## Density and band gap in a set of crystals of three elements

The table below lists the density and band gap of 11 crystals of three elements, all calculated with PBEsol+D3(BJ) in SIESTA.

| crystal | structure | density (g/cm³) | band gap (eV) |
|---|---|---|---|
| Ga2InN3 | Imm2 | 6.516 | 0.794 |
| AlIn2N3 | Cmc2_1 | 6.107 | 0.674 |
| Zn3CdTe4 | P-43m | 5.844 | 1.235 |
| Zn2SeS | R3m | 4.833 | 1.676 |
| AlInAs2 | P3m1 | 4.819 | 0.715 |
| ZnIn2S4 | spinel | 4.753 | 1.374 |
| CsPbCl3 | cubic perovskite | 4.268 | 1.737 |
| MgZnSe2 | P3m1 | 4.256 | 1.823 |
| AlGa3P4 | P-43m | 3.742 | 1.486 |
| MgSiN2 | P3m1 | 3.103 | 1.545 |
| LiNO3 | R-3c | 2.483 | 2.873 |

The largest band gap in the table belongs to LiNO3, at 2.873 eV, and the smallest to AlIn2N3, at 0.674 eV. The band gap and the density tend to run against each other. Where the band gap is larger, the density is mostly lower. The tendency does not always hold. For Zn3CdTe4 the band gap is 1.235 eV, for AlInAs2 it is 0.715 eV. The density of Zn3CdTe4 is 5.844 g/cm³, which is higher than the 4.819 g/cm³ of AlInAs2. Among the crystals, 4 contain indium. Their mean band gap is 0.889 eV, whereas that of the others is 1.768 eV.